The table lists mean nearest-neighbour distance, minimum direct gap and ionisation energy for 7 films with (10-10) faces. We compute every value with PBE, running the unnamed code.

```
crystal            crystal structure    film  mean nearest-neighbour distance (Å)  minimum direct gap (eV)  ionisation energy (eV)
Al5InN6(10-10)                  P31m   4.8 Å                                1.852                    1.665                    5.58
MgTe(10-10)                NiAs type  14.7 Å                                2.946                    1.504                    5.66
AlAs(10-10)                 wurtzite   6.9 Å                                2.424                    1.710                    5.39
CdPbTe2(10-10)                  R-3m   6.5 Å                                2.906                    0.639                    4.74
In6SbAs2P3(10-10)               P31m  19.5 Å                                2.611                    0.407                    4.79
GaP(10-10)                  wurtzite   6.7 Å                                2.322                    1.631                    5.34
ZnS(10-10)                    P6_3mc  10.0 Å                                2.281                    1.915                    5.85
```

The mean nearest-neighbour distance runs from 1.852 Å for Al5InN6(10-10) up to 2.946 Å for MgTe(10-10). If we compare any two crystals, the one with the larger mean nearest-neighbour distance most often has the smaller minimum direct gap. MgTe(10-10) breaks this: its mean nearest-neighbour distance is 2.946 Å against 2.611 Å for In6SbAs2P3(10-10), so it has the larger mean nearest-neighbour distance, yet its minimum direct gap of 1.504 eV is larger than the 0.407 eV of In6SbAs2P3(10-10). Compare MgTe(10-10) and CdPbTe2(10-10). Their mean nearest-neighbour distance is nearly equal (2.946 Å and 2.906 Å), while their minimum direct gap is clearly apart (1.504 eV and 0.639 eV).